## Crystals that contain gallium: calculated band gap, effective hole mass, volume per atom and density

Here we present band gap, effective hole mass, volume per atom and density for 20 crystals that contain gallium, all calculated with PBE+D3(BJ) in GPAW 26.7.0. As is usual for PBE+D3(BJ), the band gaps are expected to be smaller than measured.

```
crystal	band gap (eV)	hole mass (mₑ)	volume per atom (Å³)	density (g/cm³)
GaTeCl (Pnnm)	2.149	0.352	28.3	4.6
GaS (P6_3mc)	1.525	0.388	21.7	3.9
Al2Ga3As3P2 (Cm)	1.446	0.199	22.0	4.2
AlGa3SeS3 (P3m1)	1.392	0.429	22.5	3.8
AlGaS3 (Pmn2_1)	1.382	1.184	22.2	2.9
GaP (wurtzite)	1.363	0.252	20.6	4.0
Al3Ga5S8 (P3m1)	1.233	0.543	21.6	3.3
Al4Ga2SbAs4P (C222)	1.111	0.211	23.4	4.1
AlGaIn2Se2S2 (Pm)	0.992	0.300	25.2	4.5
Al7GaTe3Se3S2 (Pm)	0.929	0.327	25.8	3.8
Al5Ga3Te3Se3S2 (Pm)	0.892	0.305	25.8	4.1
Al5Ga2InTe3Se5 (Pm)	0.853	0.288	27.3	4.4
Al6Ga2Te2Se3S3 (P3m1)	0.790	0.317	24.7	3.7
Al4Ga2In2Te3Se5 (Pm)	0.790	0.271	27.8	4.7
Ga7InSe8 (P3m1)	0.660	0.194	25.1	5.1
Al7GaTe4Se4 (R3m)	0.593	0.311	27.3	4.1
Al5Ga3Te2Se3S3 (P3m1)	0.580	0.319	24.7	3.9
AlGaSe3 (Pmn2_1)	0.568	0.915	25.8	4.3
AlGaTe2 (P3m1)	0.442	0.254	30.0	4.9
GaAs (wurtzite)	0.394	0.074	23.2	5.2
```

The density and the effective hole mass broadly move in opposite directions: where the density is higher, the effective hole mass is mostly smaller. GaTeCl and GaP go against this trend: GaTeCl has the higher density of the two (4.6 g/cm³ against 4.0 g/cm³), yet its effective hole mass is larger (0.352 mₑ against 0.252 mₑ). The effective hole mass ranges from 0.074 mₑ for GaAs to 1.184 mₑ for AlGaS3.